## Formation energy, band gap and effective hole mass of crystals of space group R-3m that contain oxygen

We calculated the formation energy, band gap and effective hole mass of 12 crystals of space group R-3m that contain oxygen with PBE, using the unnamed code, and the results are collected in the table. Unlike the other columns, the mean atomic mass needs no calculation beyond the chemical formula. With PBE, the calculated band gaps tend to come out smaller than the measured values.

```
crystal      mean atomic mass (u)  formation energy (eV/atom)  band gap (eV)  hole mass (mₑ)
La4ZrHf3O14                  63.9                     -3.5209          4.147           0.765
La4Zr3HfO14                  56.0                     -3.5036          4.016           0.908
SrCaO2                       39.9                     -2.8081          3.406           0.854
Mg6ZnO7                      23.1                     -2.4821          3.337           1.733
Sc3Zn2GaO8                   33.1                     -2.5918          2.871           1.464
Ca3Zn2O5                     33.1                     -2.2408          2.760           0.918
ScAuO2                       68.5                     -2.2134          1.834           0.402
KBiO2                        70.0                     -1.2748          0.932           2.489
LiAg3O2                      60.4                     -0.5290          0.893           0.593
Mg4Cd3O7                     39.0                     -1.9100          0.748           1.164
LiInAg6O4                    69.4                     -0.3408          0.679           0.619
Mg4SnO5                      29.6                     -2.2277          0.677           1.862
```

If we compare the band gap with the formation energy, the one generally rises as the other falls, though not in every case. One exception is KBiO2 compared with Mg4SnO5. Although the band gap of KBiO2 is larger, at 0.932 eV against 0.677 eV, its formation energy of -1.2748 eV/atom is higher than the -2.2277 eV/atom of Mg4SnO5. No crystal in the table exceeds La4ZrHf3O14 in band gap, which reaches 4.147 eV there, and none falls below Mg4SnO5, at 0.677 eV.